## Comparing lattice parameter c, minimum direct gap, birefringence and electronic permittivity among crystals of space group P4/nmm that contain fluorine

For 6 crystals of space group P4/nmm that contain fluorine, the lattice parameter c, minimum direct gap, birefringence and electronic permittivity were computed with PBE. The program used was Quantum ESPRESSO. The table summarises the results.

| crystal | c (Å) | minimum direct gap (eV) | birefringence, extraordinary less ordinary index | electronic relative permittivity |
|---|---|---|---|---|
| CaClF | 6.9586 | 5.7 | -0.0320 | 3.02 |
| SrClF | 7.0518 | 6.0 | -0.0178 | 2.86 |
| BaClF | 7.3386 | 5.5 | -0.0117 | 2.92 |
| PbClF | 7.3747 | 3.5 | -0.1331 | 4.52 |
| SrBrF | 7.5975 | 5.0 | -0.0423 | 3.17 |
| BaBrF | 7.6113 | 4.9 | -0.0252 | 3.19 |

Of the crystals in the table, BaBrF has the largest lattice parameter c, 7.6113 Å, and CaClF has the smallest, 6.9586 Å. There is a general tendency for the minimum direct gap to be smaller where the lattice parameter c is larger. The tendency does not hold for every pair. Compare SrClF and CaClF: SrClF has the larger lattice parameter c (7.0518 Å against 6.9586 Å), while its minimum direct gap is larger (6.0 eV against 5.7 eV). The series CaClF 6.9586 Å, SrClF 7.0518 Å, BaClF 7.3386 Å is instructive. Only one element changes, moving down a group of the periodic table, and the lattice parameter c rises at every step.